### A look at ionisation energy, electron affinity, mean nearest-neighbour distance and minimum direct gap across films with (010) faces

Here are 9 films with (010) faces, and for each one we've got the ionisation energy, electron affinity, mean nearest-neighbour distance and minimum direct gap, computed with PBEsol using the unnamed plane-wave code.

```
crystal          crystal structure    film  ionisation energy (eV)  electron affinity (eV)  mean nearest-neighbour distance (Å)  minimum direct gap (eV)
NaCdSb(010)                   Pnma   9.4 Å                     3.8                     3.4                                 2.92                     0.31
AlGa4InAs6(010)                 Cm   6.1 Å                     5.2                     5.0                                 2.46                     0.50
AlAuAsBr(010)                   Cc  22.8 Å                     5.2                     3.6                                 2.44                     1.58
Zn5TeSe2S2(010)               Imm2   8.0 Å                     5.2                     3.7                                 2.36                     1.53
Ga2In2Te5S(010)                 Cm   8.3 Å                     5.4                     4.1                                 2.55                     1.27
AlGa3PN3(010)                   Cm   5.0 Å                     5.4                     4.1                                 1.93                     1.35
Ta2O5(010)                    Cmmm  19.5 Å                     5.6                     4.7                                 1.93                     1.97
CdBiBrO2(010)               P2_1/m   4.2 Å                     6.7                     3.6                                 2.20                     3.04
BaMgF4(010)                 Cmc2_1   7.3 Å                     8.3                     1.5                                 2.07                     6.72
```

There's a general trend here: the higher the ionisation energy, the larger the minimum direct gap, more or less. It doesn't hold for Ga2In2Te5S(010) compared with AlAuAsBr(010). Its ionisation energy is higher (5.4 eV against 5.2 eV), yet its minimum direct gap, at 1.27 eV, is smaller than that of AlAuAsBr(010), at 1.58 eV. The largest minimum direct gap in the table belongs to BaMgF4(010), at 6.72 eV, and the smallest to NaCdSb(010), at 0.31 eV.